## Calculated change in volume per atom and distance to the site's neighbours of point defects in crystals that contain cobalt

Calculated change in volume per atom and distance to the site's neighbours are given for 10 point defects in crystals that contain cobalt. The calculations used LDA and were run in CP2K 2026.2.

| crystal | crystal structure | defect | change in volume (%) | mean distance to neighbours (Å) |
|---|---|---|---|---|
| FeCoSi | P-3m1 | 25% Ga, −1.2% biaxial strain in the (0001) plane | 0.69 | 2.56 |
| Co2CuS4 | spinel | 25% Si | 2.21 | 2.26 |
| CoNi3Si8 | Cmmm | 6.25% Ge | 1.08 | 2.53 |
| Co2NiSi6 | P-3m1 | 4.17% In | 2.27 | 2.44 |
| VCoSi | half-Heusler | 25% Ti | 1.99 | 2.37 |
| CoNiSi4 | R-3m | 6.25% Ge | 0.94 | 2.33 |
| CoSb3 | Im-3 | 25% Ni | 0.97 | 2.53 |
| Al10CoMo | R-3 | 10% Zn | −1.24 | 2.70 |
| Co3NiSi8 | Pm-3m | 6.25% As | 1.12 | 2.31 |
| Co4Si3Ge | R3 | 25% Ni | 0.99 | 2.52 |

The distance to the site's neighbours and the change in volume per atom broadly move in opposite directions: a larger distance to the site's neighbours usually comes with a smaller change in volume per atom. CoNi3Si8 with 6.25% Ge and CoNiSi4 with 6.25% Ge do not follow this tendency. CoNi3Si8 with 6.25% Ge has the larger distance to the site's neighbours (2.53 Å against 2.33 Å), but its change in volume per atom (1.08 %) is larger than that of CoNiSi4 with 6.25% Ge (0.94 %). In this table the distance to the site's neighbours is largest for Al10CoMo with 10% Zn and smallest for Co2CuS4 with 25% Si, with values of 2.70 Å and 2.26 Å.